**Screening iron-doped crystals by distance to the site's neighbours and maximum atomic spin moment**

The table below lists the distance to the site's neighbours and maximum atomic spin moment of 14 iron-doped crystals, calculated with r2SCAN in the unnamed code.

\begin{tabular}{lrrrr}
\hline
crystal & crystal structure & defect & mean distance to neighbours (Å) & max. spin moment of an atom (μB) \\
\hline
TaAl3 & I4/mmm & Fe-doped, cell of 36 atoms & 2.795 & 3.1 \\
MnCrSb2 & Pnnm & Fe-doped, cell of 32 atoms & 2.790 & 3.9 \\
Al3NiCuPt & R3m & Fe-doped, cell of 24 atoms & 2.733 & 3.2 \\
GaIn3Te4 & I-42m & Fe-doped, cell of 32 atoms & 2.630 & 3.6 \\
ZnCu2SiTe4 & I-42m & Fe-doped, cell of 32 atoms & 2.577 & 3.5 \\
MnAlCo2 & Heusler & Fe-doped, cell of 32 atoms & 2.436 & 3.0 \\
Cu2SiS3 & Cc & Fe-doped, cell of 36 atoms & 2.266 & 3.4 \\
BaSnO3 & cubic perovskite & Fe-doped, cell of 40 atoms & 2.000 & 3.5 \\
VO2 & Pnma & Fe-doped, cell of 24 atoms & 1.984 & 3.9 \\
InGaZnO4 & R3m & Fe-doped, cell of 49 atoms & 1.960 & 4.0 \\
Al3BN4 & Cmc2\_1 & Fe-doped, cell of 48 atoms & 1.933 & 3.5 \\
Mg2VO4 & spinel & Fe-doped, cell of 28 atoms & 1.905 & 3.9 \\
Nb2O5 & C2/c & Fe-doped, cell of 28 atoms & 1.879 & 2.0 \\
BaNiO2 & Cmcm & Fe-doped, cell of 32 atoms & 1.861 & 2.4 \\
\hline
\end{tabular}

We see no consistent pattern linking distance to the site's neighbours to maximum atomic spin moment among these crystals. Although the distance to the site's neighbours of Fe-doped Mg2VO4 (1.905 Å) is close to that of Fe-doped Nb2O5 (1.879 Å), their maximum atomic spin moment differs clearly, at 3.9 μB and 2.0 μB.